A table of transverse speed of sound, density and elastic constant C33 for crystals of space group R3m that contain sulfur

Below are the transverse speed of sound, density and elastic constant C33 of 10 crystals of space group R3m that contain sulfur. They come from PET-OMat-S+D3(BJ) calculations in UPET. Unlike the other columns, the mean atomic mass needs no calculation. The formula gives it.

```
crystal,transverse speed of sound (km/s),density (g/cm³),mean atomic mass (u),C33 (GPa)
ZnBe3Te2S2,3.1,4.46,51.47,154.84
Zn3BeSeS3,3.0,4.22,47.54,144.31
Sc4CdAs4S,1.0,3.81,62.40,71.80
Zn3HgSeS3,2.2,5.47,71.49,116.77
Zn2HgS3,2.2,5.52,71.25,129.97
Zn3CdSeS3,2.4,4.65,60.46,117.55
Cd3HgTe3S,1.4,6.16,119.08,52.53
MgZn4Se4S,2.3,4.66,63.38,113.14
Cd3HgSe3S,1.5,5.98,100.85,76.78
Zn2BeS3,3.2,3.71,39.33,171.54
```

The transverse speed of sound largely follows the elastic constant C33. Crystals with a higher elastic constant C33 mostly show a higher transverse speed of sound. An exception is Zn2HgS3. Its elastic constant C33 of 129.97 GPa is higher than the 113.14 GPa of MgZn4Se4S. Its transverse speed of sound of 2.2 km/s is lower than the 2.3 km/s of MgZn4Se4S.